**Debye temperature, band gap, shear modulus and longitudinal speed of sound across crystals of space group P-4m2**

This page collects 8 crystals of space group P-4m2 together with their Debye temperature, band gap, shear modulus and longitudinal speed of sound, which we calculated with GFN1-xTB using tblite.

```
crystal,elastic Debye temperature (K),band gap (eV),shear modulus (GPa),longitudinal speed of sound (km/s)
GeC3,995.86,3.23,201.2,10.34
GeSiC2,768.25,2.22,123.7,8.91
SiC3,1349.36,1.99,221.7,13.71
AlB3P4,753.80,1.10,82.1,9.38
TiSi3C4,754.18,0.76,85.7,9.51
Ge3C,376.72,0.00,46.6,5.50
NbSi3C4,662.48,0.00,81.3,8.44
Si2GeC,560.23,0.00,65.8,7.71
```

Sorting the table by band gap shows the shear modulus mostly rising with it, so crystals with a larger band gap usually have a higher shear modulus. GeC3 and SiC3 break the pattern: GeC3 has the larger band gap of the two (3.23 eV versus 1.99 eV), and still its shear modulus (201.2 GPa) is lower than that of SiC3 (221.7 GPa).